For 14 elemental crystals, the longitudinal speed of sound, bulk modulus, shear modulus and density given here were calculated with PET-OMAD-S, using UPET 0.3.1.

| crystal | longitudinal speed of sound (km/s) | bulk modulus (GPa) | shear modulus (GPa) | density (g/cm³) |
|---|---|---|---|---|
| Cr (bcc) | 6.903 | 246.79 | 92.89 | 7.778 |
| C (I4/mmm) | 16.822 | 394.75 | 417.11 | 3.360 |
| Sn (diamond) | 3.424 | 41.80 | 18.45 | 5.666 |
| Si (R-3) | 7.217 | 82.41 | 41.56 | 2.646 |
| Sb (bcc) | 3.376 | 68.48 | 15.27 | 7.795 |
| W (Pm-3n) | 5.024 | 305.33 | 133.42 | 19.149 |
| Pd (hcp) | 4.465 | 195.70 | 34.23 | 12.105 |
| Ca (I4/mmm) | 4.193 | 17.75 | 8.36 | 1.643 |
| Si (Ia-3) | 7.253 | 84.86 | 38.79 | 2.596 |
| Mn (fcc) | 6.601 | 277.39 | 79.55 | 8.800 |
| Ta (bcc) | 3.528 | 177.34 | 25.75 | 17.010 |
| Ge (P4_32_12) | 4.132 | 54.83 | 35.17 | 5.959 |
| Al (fcc) | 6.884 | 81.56 | 37.25 | 2.769 |
| Si (C2/m) | 8.032 | 81.27 | 47.42 | 2.240 |

The longitudinal speed of sound ranges from 3.376 km/s for Sb to 16.822 km/s for C. Crystals with a higher shear modulus mostly also have a higher longitudinal speed of sound. Not every pair follows the pattern. For W and Si (Ia-3), the shear moduli are 133.42 GPa and 38.79 GPa, so W has the higher shear modulus, yet the longitudinal speeds of sound are 5.024 km/s and 7.253 km/s, and the longitudinal speed of sound of W is the lower one.